**A table of crystals of two elements with their densities**

Below are 6 crystals of two elements. Their densities come from PBE calculations carried out in VASP 6.6.1. The mean atomic mass needs no calculation beyond the formula itself.

| crystal | density (g/cm³) | mean atomic mass (u) |
|---|---|---|
| LiTi (Fd-3m) | 2.641 | 27.4 |
| Ti7Si (Fm-3m) | 4.588 | 45.4 |
| BeSn2 (P-3m1) | 6.327 | 82.1 |
| Sn4F (Im-3m) | 6.335 | 98.8 |
| CdTe6 (R-3m) | 6.587 | 125.4 |
| YHf (Fd-3m) | 8.454 | 133.7 |

Every crystal takes the same place in the order by mean atomic mass as in the order by density. The highest density belongs to YHf, at 8.454 g/cm³. The lowest belongs to LiTi, at 2.641 g/cm³.